Below are the mean nearest-neighbour distance and surface energy for 19 films with (001) faces that contain oxygen. All values were calculated with PET-OMAD-S using UPET.

| crystal | crystal structure | film | mean nearest-neighbour distance (Å) | surface energy (J/m²) |
|---|---|---|---|---|
| ZrTiO4(001) | P2_12_12 | 11.4 Å | 1.94 | 2.408 |
| ZrHfO4(001) | P2_1 | 10.4 Å | 2.03 | 2.264 |
| MgTa2O6(001) | P4_2/mnm | 9.2 Å | 1.89 | 2.117 |
| HfWO4(001) | P2_1 | 10.3 Å | 2.00 | 2.114 |
| TiO2(001) | rutile | 4.5 Å | 1.86 | 2.057 |
| HfO2(001) | Pbca | 15.2 Å | 2.04 | 1.724 |
| LiAlO2(001) | P4_12_12 | 9.4 Å | 1.77 | 1.687 |
| Al2O3(001) | C2/m | 16.5 Å | 1.77 | 1.673 |
| Mg3Zn2O5(001) | Immm | 22.7 Å | 2.08 | 1.661 |
| SiGeN2O(001) | P2_1 | 9.6 Å | 1.70 | 1.556 |
| SiGeO4(001) | P2_1 | 7.0 Å | 1.63 | 1.553 |
| Y2HfO5(001) | Cmcm | 5.4 Å | 2.06 | 1.450 |
| TaInO4(001) | P2/c | 5.2 Å | 1.91 | 1.324 |
| ZnWO4(001) | P2/c | 7.4 Å | 1.84 | 1.158 |
| ZnO(001) | rock salt | 14.9 Å | 2.12 | 0.683 |
| Bi2O3(001) | P-42_1c | 8.3 Å | 2.14 | 0.673 |
| Ba2PbO4(001) | I4/mmm | 6.6 Å | 2.35 | 0.607 |
| Li2O(001) | Pnma | 5.8 Å | 1.85 | 0.575 |
| LaNbO4(001) | I4_1/a | 11.7 Å | 1.95 | 0.365 |

Of all the crystals listed, ZrTiO4(001) has the highest surface energy (2.408 J/m²) and LaNbO4(001) the lowest (0.365 J/m²). Sorting by surface energy does not bring the mean nearest-neighbour distance into any recognisable order for this set. For the 4 crystals that contain hafnium, the surface energy averages 1.888 J/m². The other crystals average 1.340 J/m².